Below are 12 point defects in crystals that contain gallium, each with its distance to the site's neighbours and change in volume per atom as calculated with PBE+D3(BJ) in CP2K 2026.2.

\begin{tabular}{lrrrr}
\hline
crystal & crystal structure & defect & mean distance to neighbours (Å) & change in volume (\%) \\
\hline
AlGaInSb3 & Imm2 & 16.7\% Ge & 2.569 & -3.45 \\
GaInSb2 & P3m1 & 25\% Se & 2.665 & -1.73 \\
Ba7Ga4As9 & Pmmn & Sr-doped, cell of 40 atoms & 3.257 & -0.82 \\
Al2GaSb2As & P3m1 & Se-doped, cell of 24 atoms & 2.599 & -0.57 \\
Ga2SbAs & R3m & Ge-doped, cell of 28 atoms & 2.470 & -0.11 \\
Ga4SbAs3 & P-43m & 8.33\% S & 2.495 & 0.36 \\
Ga2InSb3 & I-4m2 & Sn-doped, cell of 30 atoms & 2.852 & 0.94 \\
GaInSe2 & R3m & 14.3\% Pb, +2\% biaxial strain in the (0001) plane & 2.877 & 1.09 \\
GaP & zinc blende & 25\% Ge & 2.421 & 2.29 \\
GaIn5As6 & Pm & 16.7\% Se & 2.747 & 2.82 \\
Ga2AsN & P-4m2 & Sb-doped, cell of 32 atoms & 2.655 & 5.69 \\
AlGa5As5P & P3m1 & 20\% Te & 2.709 & 5.99 \\
\hline
\end{tabular}

In this table, the distance to the site's neighbours and the change in volume per atom show no clear relation. The 6 crystals that contain antimony have a mean change in volume per atom of -0.76 %, the others a mean of 2.84 %. GaInSb2 with 25% Se and Sb-doped Ga2AsN have nearly the same distance to the site's neighbours (2.665 Å and 2.655 Å) but clearly different values of the change in volume per atom (-1.73 % and 5.69 %). Of all entries, AlGa5As5P with 20% Te reaches the largest change in volume per atom (5.99 %), while AlGaInSb3 with 16.7% Ge shows the smallest (-3.45 %).